Calculated minimum direct gaps of crystals of two elements

Here we summarize PBE0 calculations in the unnamed code of the minimum direct gaps for 13 crystals of two elements. Before these calculations, all structures had been relaxed with PBE. The column with the mean atomic mass needs no calculation, since it follows from the formula.

```json
[
  {"crystal": "LiCl", "structure": "rock salt", "mean atomic mass (u)": 21, "minimum direct gap (eV)": 8.37},
  {"crystal": "SiC", "structure": "P6_3mc", "mean atomic mass (u)": 20, "minimum direct gap (eV)": 4.88},
  {"crystal": "MnSe", "structure": "NiAs type", "mean atomic mass (u)": 67, "minimum direct gap (eV)": 3.16},
  {"crystal": "FeF2", "structure": "rutile", "mean atomic mass (u)": 31, "minimum direct gap (eV)": 4.55},
  {"crystal": "GeO2", "structure": "rutile", "mean atomic mass (u)": 35, "minimum direct gap (eV)": 3.81},
  {"crystal": "WSi2", "structure": "P6_422", "mean atomic mass (u)": 80, "minimum direct gap (eV)": 1.76},
  {"crystal": "CdS", "structure": "P6_3mc", "mean atomic mass (u)": 72, "minimum direct gap (eV)": 2.71},
  {"crystal": "MgS", "structure": "rock salt", "mean atomic mass (u)": 28, "minimum direct gap (eV)": 5.43},
  {"crystal": "MgS2", "structure": "R-3m", "mean atomic mass (u)": 29, "minimum direct gap (eV)": 2.87},
  {"crystal": "HgS", "structure": "P6_3mc", "mean atomic mass (u)": 116, "minimum direct gap (eV)": 0.89},
  {"crystal": "RbCl", "structure": "rock salt", "mean atomic mass (u)": 60, "minimum direct gap (eV)": 6.86},
  {"crystal": "ZnS", "structure": "P6_3mc", "mean atomic mass (u)": 49, "minimum direct gap (eV)": 3.92},
  {"crystal": "InP", "structure": "wurtzite", "mean atomic mass (u)": 73, "minimum direct gap (eV)": 1.95}
]
```

Of all the crystals listed, LiCl has the largest minimum direct gap (8.37 eV) and HgS the smallest (0.89 eV). As a rule, the mean atomic mass is lower where the minimum direct gap is larger, with some exceptions. One exception is RbCl, with a minimum direct gap of 6.86 eV and a mean atomic mass of 60 u, compared with MgS2, with a minimum direct gap of 2.87 eV and a mean atomic mass of 29 u. Its minimum direct gap is larger, but its mean atomic mass is higher. Along ZnS 3.92 eV, CdS 2.71 eV, HgS 0.89 eV, where one element moves down its group and the rest stays the same, the minimum direct gap goes down at every step.